A table of electron affinity and ionisation energy for films that contain germanium

The table below collects the electron affinity and ionisation energy of 11 films that contain germanium, all of them calculated with revTPSS in VASP. It should be said that the structures were not relaxed in these calculations but had been relaxed beforehand with PBEsol.

```
crystal            crystal structure              film  electron affinity (eV)  ionisation energy (eV)
GeSnO4(100)                     Cmmm            12.9 Å                    7.06                     8.0
GeO2(0001)                    P3_121             7.6 Å                    5.23                     8.3
Si2GeN4(010)                  P2_1/m             4.5 Å                    5.07                     5.9
Ge5Te2Se2S(010)                   Cm             8.0 Å                    4.21                     4.7
SiGeO4(110)                   C222_1            10.0 Å                    4.13                     8.1
Sc2GeTe2Se2(100)                Imm2             8.4 Å                    4.04                     4.5
GeSn2Te2Se(11-20)               P3m1             8.5 Å                    4.00                     4.6
Ge2TeS(11-20)                    R3m             4.0 Å                    3.93                     4.9
SiGe(110)                zinc blende   9.8 Å, H-capped                    3.54                     4.6
GePbSeS(100)                  Pmn2_1             4.1 Å                    3.54                     4.8
GeC(10-10)                  wurtzite  14.0 Å, H-capped                    1.95                     4.4
```

Comparing the ionisation energy with the electron affinity, one finds that the two mostly rise together, a higher ionisation energy going with a larger electron affinity in most of the table. A departure from this tendency is seen for GePbSeS(100) and Sc2GeTe2Se2(100). Of the two, GePbSeS(100) has the higher ionisation energy, 4.8 eV compared with 4.5 eV, whereas its electron affinity, 3.54 eV, is smaller than the 4.04 eV of Sc2GeTe2Se2(100).

SiGeO4(110) and Si2GeN4(010) form another such case. The ionisation energy of SiGeO4(110) (8.1 eV) is higher than that of Si2GeN4(010) (5.9 eV), and still the electron affinity of SiGeO4(110) is smaller, at 4.13 eV compared with 5.07 eV. Averaged over the 3 crystals that contain oxygen, the ionisation energy comes to 8.1 eV, compared with 4.8 eV for the remainder. With respect to ionisation energy, GeSnO4(100) and SiGeO4(110) are almost alike, at 8.0 eV and 8.1 eV, yet the electron affinity is 7.06 eV for the one and 4.13 eV for the other. The highest ionisation energy in the table belongs to GeO2(0001) and the lowest to GeC(10-10), the two values being 8.3 eV and 4.4 eV.